This table collects calculated formation energy, density and volume per atom for 9 crystals that contain lithium. The calculations were carried out in VASP 6.6.1 with PBEsol. The column for mean atomic mass follows from the formula alone and did not need any calculation.

| crystal | formation energy (eV/atom) | mean atomic mass (u) | density (g/cm³) | volume per atom (Å³) |
|---|---|---|---|---|
| RbLiBi2O6 (R32) | -1.1214 | 60.6 | 7.2 | 14.01 |
| Li8SiO6 (P6_3cm) | -2.2280 | 12.0 | 2.2 | 8.93 |
| Li2AgF6 (P-42_1m) | -1.6996 | 26.2 | 3.7 | 11.85 |
| LiAu8 (I4/mmm) | -0.1580 | 175.9 | 17.7 | 16.50 |
| LiTiWO5 (Amm2) | -2.5086 | 39.8 | 5.7 | 11.59 |
| LiYF4 (I4_1/a) | -3.7984 | 28.6 | 4.0 | 11.82 |
| Li2Nb2Se3O3 (R3) | -1.5154 | 48.5 | 5.1 | 15.93 |
| NaLiGa2Te4 (I-4) | -0.5383 | 85.0 | 4.5 | 31.70 |
| LiSc3Pd4 (Im-3m) | -0.7679 | 70.9 | 7.1 | 16.50 |

The density is highest for LiAu8, at 17.7 g/cm³, and lowest for Li8SiO6, at 2.2 g/cm³. On the whole, crystals with a higher density also have a higher mean atomic mass, although the pattern is not perfect. RbLiBi2O6 and NaLiGa2Te4 are a case where the tendency fails, since RbLiBi2O6 has the higher density (7.2 g/cm³ compared with 4.5 g/cm³) but a mean atomic mass that is lower (60.6 u compared with 85.0 u). The lower density of NaLiGa2Te4 compared with RbLiBi2O6, despite its heavier atoms, is explained by the space they occupy: the volume per atom is 31.70 Å³ for NaLiGa2Te4 and 14.01 Å³ for RbLiBi2O6. Since density is mean atomic mass over volume per atom, the larger volume more than offsets the extra mass.